The table lists the density, volume per atom and formation energy of 10 crystals that contain gallium. All values were calculated with PET-OMat-S in UPET 0.3.1.

| crystal | density (g/cm³) | volume per atom (Å³) | formation energy (eV/atom) |
|---|---|---|---|
| GaSb (I-4m2) | 6.56 | 24.2 | 0.03 |
| GaGeSnSb3Te8 (Pm) | 6.32 | 30.9 | -0.06 |
| Ga4Sb3P (Amm2) | 5.07 | 27.6 | -0.16 |
| GaInSbAs (Pm) | 5.31 | 29.8 | -0.17 |
| Ga6Sb2AsP3 (P1) | 4.76 | 24.1 | -0.28 |
| GaInP2 (I-42d) | 4.36 | 23.5 | -0.32 |
| Ga5As3P2 (R3m) | 4.67 | 22.6 | -0.36 |
| Ga3AsP2 (Cm) | 4.39 | 21.8 | -0.38 |
| Zr2GaSi3 (C2/m) | 5.42 | 17.2 | -0.62 |
| Al6GaBN8 (F-43m) | 3.61 | 10.2 | -1.16 |

Among these crystals, the density of GaSb is highest, at 6.56 g/cm³. The density of Al6GaBN8 is lowest, at 3.61 g/cm³. The table shows a trend. Where the density is higher, the formation energy is mostly higher. One exception is Zr2GaSi3. It has a higher density than Ga6Sb2AsP3 (5.42 g/cm³ against 4.76 g/cm³), but its formation energy is lower (-0.62 eV/atom against -0.28 eV/atom).